## Values of ionisation energy and band gap in films that contain zinc

For 18 films that contain zinc, the table reports the ionisation energy and band gap as calculated with r2SCAN in VASP. The crystal structures come from an earlier relaxation with a different method, PBE.

```
crystal             crystal structure                    film  ionisation energy (eV)  band gap (eV)
ZnSnSb2(110)                    I-42d                   9.0 Å                   4.740          0.247
BaZnPF(100)                    P4/nmm                   6.3 Å                   3.847          1.045
ZnAs(001)                        Pbca                   7.6 Å                   4.968          1.135
ZnO(10-10)                   wurtzite                  11.4 Å                   6.038          1.251
MgZn2HgO4(11-20)                 P3m1                   6.7 Å                   5.934          1.267
ZnSiN2(11-20)                     R3m                   9.3 Å                   5.572          1.451
Mg4ZnS5(100)                     C2/m                  15.9 Å                   5.194          1.691
Zn2Hg3Te4Se(010)                   Cm                   4.5 Å                   5.495          1.837
ZnTe(110)                 zinc blende                  19.7 Å                   5.431          1.921
ZnCdSeS(11-20)                   P3m1                   8.2 Å                   6.160          2.247
MgZnO2(11-20)                     R3m                   6.5 Å                   5.856          2.485
Mg3Zn3Se5S(010)                    Cm                  18.5 Å                   6.306          2.503
Mg3Zn2O5(110)                  I4/mmm                   4.3 Å                   5.307          2.606
Ca2Zn2SeS3(11-20)                P3m1                  10.4 Å                   5.271          2.742
Mg2Zn8Te5S5(11-20)                  –  8 Å, Te at the surface                   5.871          2.772
ZnS(110)                  zinc blende                   7.7 Å                   6.374          2.920
MgZnSeS(11-20)                   P3m1                   8.1 Å                   6.402          3.126
MgZn4S5(11-20)                      –   8 Å, S at the surface                   6.451          3.171
```

At 6.451 eV, the ionisation energy of MgZn4S5(11-20) is the highest in the table. The lowest ionisation energy belongs to BaZnPF(100), with 3.847 eV. As a rule, the band gap is larger where the ionisation energy is higher, with some exceptions. One exception involves ZnO(10-10) and Ca2Zn2SeS3(11-20). The ionisation energy of ZnO(10-10) (6.038 eV) exceeds that of Ca2Zn2SeS3(11-20) (5.271 eV), while its band gap (1.251 eV) is smaller than that of Ca2Zn2SeS3(11-20) (2.742 eV).